Computed mean nearest-neighbour distance, formation energy, minimum optical phonon frequency and maximum zone-centre phonon frequency without LO shift of crystals of two elements

Below you find the mean nearest-neighbour distance, formation energy, minimum optical phonon frequency and maximum zone-centre phonon frequency without LO shift for 10 crystals of two elements. The numbers are calculated values. We used PBE in CP2K 2026.2.

| crystal | structure | mean nearest-neighbour distance (Å) | formation energy (eV/atom) | min. optical phonon at Γ (cm⁻¹) | max. phonon at Γ, no LO shift (cm⁻¹) |
|---|---|---|---|---|---|
| MoC2 | P6_222 | 2.141 | 1.209 | -456.6 | 688 |
| MoC2 | I4/mmm | 1.669 | 0.916 | -75.5 | 1307 |
| GeSn | Fmmm | 2.755 | 0.168 | 36.6 | 185 |
| Hg2Bi | P6/mmm | 3.192 | 0.148 | -25.9 | 56 |
| CoTe | NiAs type | 2.644 | 0.088 | 99.1 | 201 |
| Al3W2 | Fmmm | 2.692 | 0.053 | -37.8 | 347 |
| AlRe2 | I4/mmm | 2.641 | -0.232 | 203.3 | 340 |
| Ti3Al | P6_3/mmc | 2.826 | -0.289 | 140.4 | 306 |
| Ni2Si | I4/mmm | 2.305 | -0.374 | 213.7 | 398 |
| Nb2Se5 | Cmmm | 2.520 | -0.393 | -48.4 | 233 |

Of all crystals here, Hg2Bi has the largest mean nearest-neighbour distance: 3.192 Å. MoC2 (I4/mmm) has the smallest mean nearest-neighbour distance: 1.669 Å. In most cases a higher maximum zone-centre phonon frequency without LO shift goes with a smaller mean nearest-neighbour distance. Take Al3W2 and Nb2Se5. The maximum zone-centre phonon frequency without LO shift of Al3W2 is higher, 347 cm⁻¹ against 233 cm⁻¹. But its mean nearest-neighbour distance is larger, 2.692 Å against 2.520 Å. Look at the table of phonon frequencies. A negative value there stands for an imaginary frequency. An imaginary frequency means the structure is not stable in this form.